The table lists the formation energy and band gap of 8 crystals that contain cadmium, as calculated with r2SCAN in GPAW.

```
crystal	formation energy (eV/atom)	band gap (eV)
Mg2CdSe2S (Cmc2_1)	-1.278	2.722
Ba2CdS3 (Pnma)	-1.915	2.613
MgCd4S5 (I-4)	-0.989	1.964
Zn3CdTeSe3 (R3m)	-0.734	1.314
Cd2TeSe (C222)	-0.651	0.992
Cd2Cu4Si2Te3Se5 (Cm)	-0.278	0.000
CdPb3 (Cu3Au type)	0.047	0.000
Zn2CdSnO4 (P3m1)	-1.249	0.000
```

Crystals with a larger band gap tend to have a lower formation energy. One exception concerns Zn3CdTeSe3 and Zn2CdSnO4. The band gap is larger for Zn3CdTeSe3 (1.314 eV) than for Zn2CdSnO4 (0.000 eV), while the formation energy of Zn3CdTeSe3, at -0.734 eV/atom, is higher than that of Zn2CdSnO4, at -1.249 eV/atom. For the 3 crystals that contain sulfur, the formation energy averages -1.394 eV/atom. The other crystals average -0.573 eV/atom.